Calculated distance to the site's neighbours and change in volume per atom, point defects in crystals that contain zinc

Below are distance to the site's neighbours and change in volume per atom for 17 point defects in crystals that contain zinc. All numbers come from our own r2SCAN+D3(BJ)-ATM calculations in the unnamed plane-wave code.

```
crystal     crystal structure                      defect  mean distance to neighbours (Å)  change in volume (%)
ScZnSi                  P-6m2                      25% Ti                            2.842                  -3.3
Cu2ZnSnSe4                I-4   W-doped, cell of 40 atoms                            2.435                  -1.0
Mg5ZnO6                  Amm2  In-doped, cell of 48 atoms                            2.144                   2.4
ZnF2                   rutile  Al-doped, cell of 48 atoms                            1.829                   0.3
Zn5Te4Se                  R3m  Hg-doped, cell of 40 atoms                            2.768                   1.1
ZnTe              zinc blende   C-doped, cell of 32 atoms                            2.441                  -1.6
Th2Zn                  I4/mcm                    12.5% Cd                            2.790                   1.3
ZnAl2O4                spinel  Cu-doped, cell of 56 atoms                            1.947                   0.0
ZnCu2GeS4              Pmn2_1  Ga-doped, cell of 32 atoms                            2.273                   0.1
ZnO                       R3m                       25% N                            1.956                  -0.6
ZnGeO3                    R3c  In-doped, cell of 40 atoms                            2.069                   3.4
ZnS                    P6_3mc  Nb-doped, cell of 32 atoms                            2.443                   1.6
Cu2ZnSnS4                 I-4  Be-doped, cell of 32 atoms                            2.135                  -3.5
ZnCu2SiTe4              I-42m  Sn-doped, cell of 32 atoms                            2.585                   0.0
Zn2PN3                 Cmc2_1  Ge-doped, cell of 36 atoms                            1.834                   1.8
Zn2Si2As3P                 C2  Sn-doped, cell of 48 atoms                            2.547                   1.5
ZnCu2GeTe4                I-4  Al-doped, cell of 40 atoms                            2.621                  -0.3
```

The change in volume per atom is largest for In-doped ZnGeO3 (3.4 %) and smallest for Be-doped Cu2ZnSnS4 (-3.5 %). The change in volume per atom and the distance to the site's neighbours vary here without any clear connection.